Given: the lattice parameter a, lattice parameter b and band gap of 8 crystals of space group Pna2_1 that contain nitrogen, as calculated with LDA in VASP.

| crystal | a (Å) | b (Å) | band gap (eV) |
|---|---|---|---|
| MgSiN2 | 5.25 | 6.4210 | 4.31 |
| ZnSiN2 | 5.21 | 6.1860 | 3.68 |
| ScGaN2 | 5.76 | 6.7700 | 3.14 |
| MgGeN2 | 5.46 | 6.5653 | 2.97 |
| ScInN2 | 6.07 | 6.9985 | 2.11 |
| ZnGeN2 | 5.40 | 6.3514 | 2.04 |
| ScBN2 | 4.83 | 6.4159 | 1.74 |
| ZnSnN2 | 5.79 | 6.6544 | 0.26 |

Crystals with a larger lattice parameter a mostly have a larger lattice parameter b. Compare ZnSiN2 and ScBN2: ZnSiN2 has the larger lattice parameter a (5.21 Å, 4.83 Å), but the smaller lattice parameter b (6.1860 Å, 6.4159 Å). The lattice parameter a grows at every step along ZnSiN2 5.21 Å, ZnGeN2 5.40 Å, ZnSnN2 5.79 Å, where one element moves down its group. At 6.07 Å, the lattice parameter a of ScInN2 is the largest. At 4.83 Å, that of ScBN2 is the smallest.